Runs in UPET 0.3.1 with PET-MAD-S 1.6 gave the mean nearest-neighbour distance, Poisson's ratio and bulk modulus of the 13 crystals of three elements listed in the table.

```
crystal   structure  mean nearest-neighbour distance (Å)  Poisson's ratio  bulk modulus (GPa)
Pb5Te4S      I4/mmm                                3.141            0.282                  40
Al2InSb3       P3m1                                2.695            0.288                  48
CaSn3Se4      Pm-3m                                3.006            0.277                  51
SiGe3Sn2     Cmc2_1                                2.487            0.236                  58
CuAuSn         R-3m                                2.616            0.407                  92
LiZnN         P-43m                                2.127            0.211                 108
PtSbAs        P2_13                                2.578            0.260                 112
Nb6BiSb        Pm-3                                2.708            0.268                 148
Ga5AsN4       I-4m2                                2.005            0.304                 149
Y2Sc3N5      I4/mmm                                2.260            0.169                 164
TaNbB2        P-6m2                                2.225            0.266                 174
Si4PbC5         R3m                                1.909            0.210                 177
VWB4           Pmmm                                1.925            0.218                 252
```

Of the crystals in the table, VWB4 had the highest bulk modulus (252 GPa) and Pb5Te4S the lowest bulk modulus (40 GPa). The table showed a tendency for the mean nearest-neighbour distance to be smaller in crystals whose bulk modulus was higher. Nb6BiSb and SiGe3Sn2 were one exception. Although Nb6BiSb had the higher bulk modulus (148 GPa, against 58 GPa for SiGe3Sn2), its mean nearest-neighbour distance of 2.708 Å was larger than the 2.487 Å of SiGe3Sn2. Y2Sc3N5 and LiZnN also went against the trend. Y2Sc3N5 had the higher bulk modulus of the two (164 GPa against 108 GPa), but its mean nearest-neighbour distance was larger, at 2.260 Å against 2.127 Å for LiZnN. The mean nearest-neighbour distance of Nb6BiSb (2.708 Å) differed clearly from that of Ga5AsN4 (2.005 Å), even though their bulk modulus was nearly equal (148 GPa and 149 GPa). For the 3 crystals that contain tin, the mean bulk modulus came to 67 GPa. For the remaining crystals it came to 137 GPa.